Densities of states near the Fermi level of crystals that contain sulfur

Calculations with LDA in PySCF were performed for 14 crystals that contain sulfur, and the resulting densities of states near the Fermi level are collected in the table below. Prior to these calculations, all structures were relaxed with rev-vdW-DF2. The mean atomic mass is included for reference. It is obtained from the formula, not from the calculations.

| crystal | mean atomic mass (u) | DOS within 0.2 eV of the Fermi level (states/eV per atom) |
|---|---|---|
| TiTaS4 (P-3m1) | 59.5 | 0.355 |
| Re2TeSe2S (P3m1) | 115.0 | 0.820 |
| Sn2TeSe2S (P3m1) | 92.5 | 0.470 |
| MoSnS4 (P2/m) | 57.1 | 0.386 |
| RePbSe2S2 (P3m1) | 102.6 | 0.785 |
| MoSn2S6 (C2/m) | 58.4 | 0.538 |
| ReSnSe2S2 (P3m1) | 87.8 | 0.483 |
| Hf2TeSe2S (P3m1) | 112.4 | 0.372 |
| PtWSnS6 (P3m1) | 76.7 | 0.172 |
| ReMoTe2S2 (P-6m2) | 100.2 | 0.336 |
| ReMoSeS3 (P3m1) | 76.2 | 0.625 |
| ZrMoS4 (P2/m) | 52.6 | 0.601 |
| ZnSnS2 (P4mm) | 62.1 | 0.203 |
| NbWS4 (Cm) | 67.5 | 0.451 |

Within this table, the density of states near the Fermi level gives no clear indication of the mean atomic mass. Taken together, the 5 crystals that contain rhenium give a mean density of states near the Fermi level of 0.610 states/eV per atom, the remaining ones a mean of 0.394 states/eV per atom. Of the crystals listed, Re2TeSe2S has the highest density of states near the Fermi level, at 0.820 states/eV per atom, and PtWSnS6 the lowest, at 0.172 states/eV per atom.